## Calculated formation energy and mean nearest-neighbour distance of crystals that contain silicon

This section records the formation energy and mean nearest-neighbour distance calculated for 10 crystals that contain silicon. All values came from LDA calculations carried out in SIESTA.

| crystal | formation energy (eV/atom) | mean nearest-neighbour distance (Å) |
|---|---|---|
| HfSiC2 (R3m) | −0.0367 | 1.955 |
| Si4GeSnC4 (Imm2) | 0.0843 | 1.973 |
| Si7Ge3SnC5 (Pm) | 0.4033 | 2.011 |
| ZrSiSnC (P3m1) | 0.2650 | 2.312 |
| Ni2PtRuSi4 (Pm) | −0.6355 | 2.322 |
| Co2Pt2SiGe3 (Pm) | −0.4316 | 2.359 |
| Hf2TiNiSi4 (Pm) | −0.6315 | 2.423 |
| ZrIrSi2 (Pmc2_1) | −0.6255 | 2.509 |
| NbSi2 (P6_222) | −0.6546 | 2.561 |
| BaSi (Cmcm) | −0.5810 | 2.892 |

The table showed a tendency for the mean nearest-neighbour distance to be smaller in crystals where the formation energy was higher. Compared with Ni2PtRuSi4, BaSi had a higher formation energy, −0.5810 eV/atom against −0.6355 eV/atom, and yet a larger mean nearest-neighbour distance, 2.892 Å against 2.322 Å, contrary to the tendency.

Another such case was found for Si7Ge3SnC5 and HfSiC2. Of the two, Si7Ge3SnC5 had the higher formation energy, at 0.4033 eV/atom compared with −0.0367 eV/atom for HfSiC2, but its mean nearest-neighbour distance was larger, at 2.011 Å against 1.955 Å. No crystal in the table exceeded Si7Ge3SnC5 in formation energy (0.4033 eV/atom), and none fell below NbSi2 (−0.6546 eV/atom). For the 4 crystals in the table that contain carbon, the formation energy averaged 0.1790 eV/atom. The remaining crystals averaged −0.5933 eV/atom.